## Computed volume per atom and band gap of crystals that contain magnesium

This table covers 10 crystals that contain magnesium. The columns give volume per atom and band gap, calculated with WC using SIESTA 5.4.2.

```
crystal           volume per atom (Å³)  band gap (eV)
MgHgTe2 (P-4m2)                 34.348            0.8
MgAlSbTe (R3m)                  31.752            1.4
Mg3SeS2 (Cmcm)                  18.878            3.0
Mg2CuAg3 (R-3m)                 17.686            0.0
MgRu (P4/mmm)                   15.299            0.0
MgZnSn2O4 (Cmmm)                13.729            0.0
MgNi4Ge (P-6m2)                 11.845            0.0
Mg3BeO4 (I-42m)                 10.687            3.7
MgTiO3 (C2/m)                   10.533            2.8
MgHgSi2O6 (R3)                   9.914            2.2
```

The largest volume per atom belongs to MgHgTe2. The smallest belongs to MgHgSi2O6. Between the band gap and the volume per atom, this table shows no clear connection. The mean volume per atom is 11.216 Å³ among the 4 crystals that contain oxygen. It is 21.635 Å³ among the others. Some of these crystals exist only on paper. Calculations like these cannot show which of them can be made.